## Computed density, bulk modulus, formation energy and mean nearest-neighbour distance of crystals of space group C2/m

Collected below are the density, bulk modulus, formation energy and mean nearest-neighbour distance of 9 crystals of space group C2/m, obtained from r2SCAN+rVV10 calculations carried out with the unnamed code.

| crystal | density (g/cm³) | bulk modulus (GPa) | formation energy (eV/atom) | mean nearest-neighbour distance (Å) |
|---|---|---|---|---|
| Sr2SiN2Cl2 | 3.20 | 44 | −1.66 | 2.25 |
| Ba2SiN2Cl2 | 3.69 | 37 | −1.66 | 2.36 |
| MgCdH4O4 | 3.87 | 58 | −1.53 | 1.21 |
| Y2Si2O7 | 4.04 | 149 | −3.56 | 1.74 |
| PbSbS2Br | 5.57 | 33 | −0.69 | 2.72 |
| Ba2LaNbO6 | 6.24 | 133 | −3.36 | 2.17 |
| GePb3Se4 | 6.98 | 24 | −0.38 | 2.65 |
| SnPb3Se4 | 7.06 | 24 | −0.44 | 2.75 |
| In2Ag3BiO6 | 7.59 | 121 | −1.12 | 2.11 |

- Of the crystals listed, 4 contain oxygen. Their mean bulk modulus is 115 GPa, against 32 GPa for the remainder.
- Crystals with a larger mean nearest-neighbour distance tend to have a lower bulk modulus.
- A comparison of Ba2LaNbO6 with MgCdH4O4 runs the other way. With 2.17 Å against 1.21 Å, the mean nearest-neighbour distance of Ba2LaNbO6 is larger, while its bulk modulus, 133 GPa against 58 GPa, is higher.